The table below lists the minimum direct gaps of 9 crystals of three elements, calculated with MS2 in VASP 6.6.1. Prior to these calculations, the geometries were relaxed using another method, LDA. The mean atomic mass in the table is not a result of the calculations but follows directly from the formula.

| crystal | structure | mean atomic mass (u) | minimum direct gap (eV) |
|---|---|---|---|
| ZrTiO4 | I-4m2 | 34 | 3.018 |
| BaCaH4 | P-6m2 | 30 | 2.782 |
| SiGeO4 | P2_1 | 27 | 4.507 |
| ZnCdSe2 | R3m | 84 | 1.155 |
| TiGeO4 | P2_1 | 31 | 4.796 |
| ZrGeO4 | P-4m2 | 38 | 1.481 |
| Si2GeN4 | Pm | 26 | 4.244 |
| GaInP2 | P3m1 | 62 | 1.320 |
| Ga5As3P2 | I-4m2 | 64 | 1.546 |

The largest minimum direct gap in the table is found for TiGeO4 (4.796 eV), and the smallest minimum direct gap for ZnCdSe2 (1.155 eV). Minimum direct gap and mean atomic mass run roughly against each other: the crystals with a larger minimum direct gap mostly have a lower mean atomic mass. Exceptions exist, such as TiGeO4 compared with Si2GeN4. The minimum direct gap of TiGeO4 (4.796 eV) is larger than that of Si2GeN4 (4.244 eV), but its mean atomic mass (31 u) is higher than 26 u. Averaged over the 4 crystals that contain germanium, the minimum direct gap comes to 3.757 eV, while the other crystals give a mean of 1.964 eV.